### Table of distance to the site's neighbours and change in volume per atom for point defects in crystals that contain silver

The table below gives the distance to the site's neighbours and change in volume per atom of 6 point defects in crystals that contain silver, calculated with EAM in LAMMPS.

```
crystal  crystal structure                                           defect  mean distance to neighbours (Å)  change in volume (%)
Ag                     fcc                                         12.5% Pd                             2.87                  −2.2
AgPt               WC type                                         5.56% Ni                             2.77                  −0.5
Al4Ag3              I4/mmm                                         6.67% Au                             2.87                  −0.2
Cu3Ag               P4/mmm  4.17% Au, −2% biaxial strain in the (001) plane                             2.70                   1.1
Co2Ag            CdI2 type                                         12.5% Au                             2.69                   3.1
Al4Ag                P-6m2                                           25% Pb                             3.39                   5.6
```

At 5.6 %, the change in volume per atom of Al4Ag with 25% Pb is the largest in the table. That of Ag with 12.5% Pd, at −2.2 %, is the smallest. I see no clear relation between the change in volume per atom and the distance to the site's neighbours in this table.